The table holds calculated electron affinity, ionisation energy and band gap. It covers 19 films that contain boron. The method is HSE06@PBE, and the program is GPAW 26.7.0. The input structures had been relaxed with PBE.

```
crystal           crystal structure                    film  electron affinity (eV)  ionisation energy (eV)  band gap (eV)
LiBO2(110)                    I-42d                   4.5 Å                    0.89                   7.552          6.664
LaBO3(010)                   P2_1/m                   5.1 Å                    1.85                   7.727          5.879
NbBO4(110)                 I4_1/amd                   4.4 Å                    4.57                   9.065          4.492
BN(110)                 zinc blende                   6.4 Å                    3.79                   7.516          3.726
AlB2N3(010)                      Cm                   7.9 Å                    2.36                   5.972          3.607
CsNa2BO3(100)                  Pmmn                   8.8 Å                    2.03                   5.361          3.326
AlBN2(11-20)                   P3m1                   4.3 Å                    2.65                   5.843          3.191
Al3B3AsN5(11-20)                  –  9 Å, As at the surface                    3.37                   5.909          2.537
YInB2N4(010)                     Cm                   7.2 Å                    2.85                   5.038          2.186
GaBAs2(11-20)                   R3m                   3.7 Å                    3.77                   5.830          2.058
Ca3BN3(110)                  P4/mmm                   7.6 Å                    1.82                   3.679          1.857
Al3B2P5(100)                   Imm2                   7.2 Å                    4.29                   5.972          1.683
GaBP2(11-20)                   P3m1                   7.1 Å                    3.90                   5.560          1.660
GaBPN(11-20)                    R3m                   4.8 Å                    4.45                   5.825          1.372
B2PN(11-20)                     R3m                   8.7 Å                    4.09                   5.276          1.191
BP(110)                 zinc blende                  20.9 Å                    4.73                   5.894          1.169
BAs(110)                zinc blende                  20.4 Å                    4.34                   5.413          1.074
AlBAs2(11-20)                   R3m                  16.7 Å                    4.08                   5.010          0.931
CaPbB4C4(100)                  I422                   8.1 Å                    3.85                   4.691          0.844
```

The ionisation energies mostly follow the band gaps. A crystal with a larger band gap usually has a higher ionisation energy. YInB2N4(010) and BP(110) are one exception to this. The band gap of YInB2N4(010) is larger (2.186 eV against 1.169 eV). Its ionisation energy is lower (5.038 eV against 5.894 eV). CsNa2BO3(100) and Al3B2P5(100) likewise break the pattern. The band gap is larger for CsNa2BO3(100) (3.326 eV) than for Al3B2P5(100) (1.683 eV). The ionisation energy of CsNa2BO3(100) (5.361 eV) is still lower than that of Al3B2P5(100) (5.972 eV).